**Isotopically pure lattice thermal conductivity at 300 K and entropy at 298 K for a set of crystals of three elements**

For 7 crystals of three elements, the isotopically pure lattice thermal conductivity at 300 K and entropy at 298 K were computed with PET-OMAD-S, using UPET. The results are given in the table.

| crystal | lattice thermal conductivity at 300 K, single isotopes (W/(m K)) | entropy at 298 K (J/(K·mol of atoms)) |
|---|---|---|
| Cd3HgS4 (P-4m2) | 2.8 | 38.42 |
| CaMg2Sb2 (P-3m1) | 4.5 | 36.25 |
| Zn4Se3O (P-43m) | 9.8 | 33.20 |
| ZnCd3S4 (P-43m) | 12.3 | 34.46 |
| ScNiSb (half-Heusler) | 13.4 | 30.77 |
| ZrPtGe (half-Heusler) | 14.0 | 33.87 |
| GaCuO2 (R-3m) | 16.3 | 21.62 |

Crystals with a higher isotopically pure lattice thermal conductivity at 300 K mostly have a lower entropy at 298 K, though this is a tendency and not a strict rule. Compare ZnCd3S4 with Zn4Se3O. Although ZnCd3S4 has the higher isotopically pure lattice thermal conductivity at 300 K (12.3 W/(m K) versus 9.8 W/(m K)), its entropy at 298 K of 34.46 J/(K·mol of atoms) is higher than the 33.20 J/(K·mol of atoms) of Zn4Se3O.